## Calculated density and volume per atom for crystals of three elements

Using PBE in the unnamed plane-wave code, we computed the density and volume per atom of 10 crystals of three elements. The table summarizes these results.

| crystal | structure | density (g/cm³) | volume per atom (Å³) |
|---|---|---|---|
| ZnSnS2 | P4/mmm | 4.728 | 21.8 |
| PdSn2S4 | I4/mmm | 5.077 | 22.1 |
| Mg5ZrN2 | F-43m | 2.233 | 22.4 |
| CrPdN2 | R-3m | 7.470 | 10.4 |
| MgCd2S3 | I-4m2 | 3.823 | 25.0 |
| CsAgAs | P-6m2 | 5.164 | 33.8 |
| Cd2BiO2 | P4/mmm | 7.175 | 21.6 |
| B2BiP | P-4m2 | 6.893 | 15.8 |
| Cs3Au2As2 | P-4m2 | 4.042 | 55.3 |
| HC2Cl5 | Pnma | 1.503 | 27.9 |

We observe an inverse trend between the density and the volume per atom. Exceptions may occur. The trend does not hold for CsAgAs and Mg5ZrN2. CsAgAs has a density of 5.164 g/cm³, which is higher than the 2.233 g/cm³ of Mg5ZrN2. Its volume per atom of 33.8 Å³ is still larger than the 22.4 Å³ of Mg5ZrN2. Density is mean atomic mass over volume per atom. For CsAgAs, the volume per atom is larger than for Mg5ZrN2, but the mean atomic mass is also larger, 105.2 u against 30.1 u. The mass difference dominates. Hence CsAgAs is the denser crystal.